Crystals that contain carbon and their calculated shear modulus, elastic constant C12 and elastic constant C44

What you see in the table are the shear modulus, elastic constant C12 and elastic constant C44 of 14 crystals that contain carbon, calculated with MACE-MPA-0 using MACE 0.3.16.

```
crystal,structure,shear modulus (GPa),C12 (GPa),C44 (GPa)
Hf2Nb3C5,R-3m,187,169,206
HfTiC,R3m,63,100,37
B2CS,I-42d,123,121,163
TaVSiC,R3m,47,124,28
MgNbC2,P4/mmm,103,159,75
TaV3C4,Pm-3m,184,148,144
PtSiSnC,P3m1,22,73,13
TiSi3C4,P-4m2,90,34,119
TiTa3VC5,I4mm,214,242,181
ZnSe3C,R-3c,11,40,10
Ti2WMoC2,P3m1,85,183,47
Ta2V2WC5,R-3m,169,207,208
Hf2Mo2CN3,P3m1,111,174,88
Al2Fe6C,P4/mmm,93,93,138
```

- If you scan the elastic constant C44 column, the top value belongs to Ta2V2WC5 with 208 GPa and the bottom value to ZnSe3C with 10 GPa.
- Roughly speaking, the crystals that have the higher elastic constant C44 are also the ones with the higher shear modulus, though there are exceptions.
- TiSi3C4 and MgNbC2 go against the trend. TiSi3C4 has the higher elastic constant C44 of the two (119 GPa versus 75 GPa), but its shear modulus of 90 GPa is lower than the 103 GPa we get for MgNbC2.